## Crystals that contain aluminium: Fermi velocity, formation energy, density and density of states near the Fermi level

I ran r2SCAN calculations in the unnamed plane-wave code on 12 crystals that contain aluminium, and the table below collects their Fermi velocity, formation energy, density and density of states near the Fermi level.

| crystal | structure | mean Fermi velocity (×10⁵ m/s) | formation energy (eV/atom) | density (g/cm³) | DOS within 0.2 eV of the Fermi level (states/eV per atom) |
|---|---|---|---|---|---|
| AlPt2Mo | Pmm2 | 3.7 | -0.536 | 14.253 | 0.5 |
| Hf2AlC | R-3m | 6.1 | -0.760 | 9.949 | 0.3 |
| Al2Pt | I4/mmm | 10.0 | -0.758 | 9.194 | 0.2 |
| NbAlRu2 | P4/mmm | 4.8 | -0.659 | 9.166 | 0.3 |
| Al2CuRu | P4/mmm | 7.0 | -0.571 | 6.916 | 0.3 |
| AlIn3 | P4/mmm | 10.3 | 0.107 | 6.469 | 0.5 |
| NbAl2Co | I-4m2 | 2.9 | -0.183 | 5.969 | 0.7 |
| AlMoC2 | P-6m2 | 8.0 | 0.082 | 5.310 | 0.2 |
| TiAl2Co | Heusler | 2.7 | -0.280 | 4.880 | 0.8 |
| AlSbAs2 | P-4m2 | 5.3 | -0.005 | 4.471 | 0.3 |
| TiAl2 | P-3m1 | 4.0 | -0.159 | 3.430 | 0.9 |
| AlP2 | P6/mmm | 12.7 | 0.503 | 3.187 | 0.4 |

On the whole, a higher density mostly comes with a lower formation energy here. AlIn3 and TiAl2Co do not fit the tendency. With 6.469 g/cm³ against 4.880 g/cm³, AlIn3 has the higher density, while its formation energy of 0.107 eV/atom is higher than the -0.280 eV/atom of TiAl2Co. AlPt2Mo compared with Al2Pt is a further case. Its density is higher (14.253 g/cm³ vs. 9.194 g/cm³), and its formation energy is nevertheless higher (-0.536 eV/atom vs. -0.758 eV/atom). The formation energy is highest for AlP2 and lowest for Hf2AlC, at 0.503 eV/atom and -0.760 eV/atom respectively.